## Calculated mean nearest-neighbour distance, maximum zone-centre phonon frequency without LO shift and minimum optical phonon frequency of crystals that contain cadmium

Below are 8 crystals that contain cadmium. For each one, UPET calculations at the PET-OMat-S level give the mean nearest-neighbour distance, maximum zone-centre phonon frequency without LO shift and minimum optical phonon frequency shown.

| crystal | structure | mean nearest-neighbour distance (Å) | max. phonon at Γ, no LO shift (cm⁻¹) | min. optical phonon at Γ (cm⁻¹) |
|---|---|---|---|---|
| CdCu2Pb | Heusler | 2.8940 | 109.73 | 61.5 |
| Y2CdPdSn4 | P4/mmm | 3.1620 | 186.81 | 45.9 |
| CdSn2Te2Se | P2_1/m | 3.0253 | 138.08 | 32.0 |
| Cd5HgS6 | P3m1 | 2.5735 | 280.30 | 22.5 |
| CdPb4S5 | P-6m2 | 2.8266 | 262.72 | 16.0 |
| Sr3CdFe2O6 | C2/m | 2.1921 | 528.24 | -56.5 |
| CdSiN2 | R-3m | 1.8117 | 1197.19 | -144.3 |
| ScVCd2O6 | P4/mmm | 2.0623 | 776.94 | -433.5 |

In general, a higher maximum zone-centre phonon frequency without LO shift goes with a smaller mean nearest-neighbour distance in this table. Y2CdPdSn4 and CdCu2Pb go against the tendency. The maximum zone-centre phonon frequency without LO shift of Y2CdPdSn4 is higher (186.81 cm⁻¹, compared with 109.73 cm⁻¹), and still its mean nearest-neighbour distance is larger: 3.1620 Å compared with 2.8940 Å. The mean nearest-neighbour distance ranges from 1.8117 Å for CdSiN2 up to 3.1620 Å for Y2CdPdSn4.

The table reports imaginary phonon frequencies with a minus sign. When a mode has an imaginary frequency, the structure is not stable as given.